Defect formation energy, outward shift of the neighbours and maximum shift of a host atom of point defects in crystals that contain germanium, a worked exercise

We begin with a table of 10 point defects in crystals that contain germanium, giving the defect formation energy, outward shift of the neighbours and maximum shift of a host atom of each as calculated with PBE+D3(BJ) in the program GPAW 26.7.0.

```
crystal     crystal structure                                                      defect  defect formation energy (eV)  mean outward shift of neighbours (Å)  max. shift of a host atom (Å)
GeSeS                    P3m1                  Se vacancy (site 1 of 2), cell of 23 atoms                         0.816                                  0.09                            0.1
Ge2CO2                  I-4m2                                 O vacancy, cell of 24 atoms                         3.458                                 −0.10                            0.1
GeSnSe3S                 P3m1                  Se vacancy (site 3 of 3), cell of 23 atoms                         0.837                                  0.14                            0.1
GaTlGe2Te2                R3m                         Ge-on-Tl antisite, cell of 24 atoms                         0.073                                 −0.14                            0.2
GeSn2Se6                 C2/m        Se vacancy (next to 2 Ge and 1 Sn), cell of 26 atoms                         0.879                                  0.27                            0.3
GaGeTe                   R-3m                         Te-on-Ge antisite, cell of 24 atoms                         1.369                                  0.28                            0.3
GeSnSe4                 P-3m1          Sn-on-Se antisite (next to 3 Sn), cell of 24 atoms                         0.141                                  0.02                            0.3
Si2GeC                    R3m  Si-on-C antisite (next to 3 Ge and 1 Si), cell of 32 atoms                        −0.342                                  0.23                            0.4
ZnSiGe2Te2                R3m                         Te-on-Zn antisite, cell of 24 atoms                         1.129                                  0.36                            1.6
GeS2                 P4_2/nmc                                Ge vacancy, cell of 23 atoms                         1.707                                 −0.31                            1.7
```

No clear tendency links the maximum shifts of a host atom to the defect formation energies of these crystals. The defects are neutral, and their energies are for atoms exchanged with the pure elements.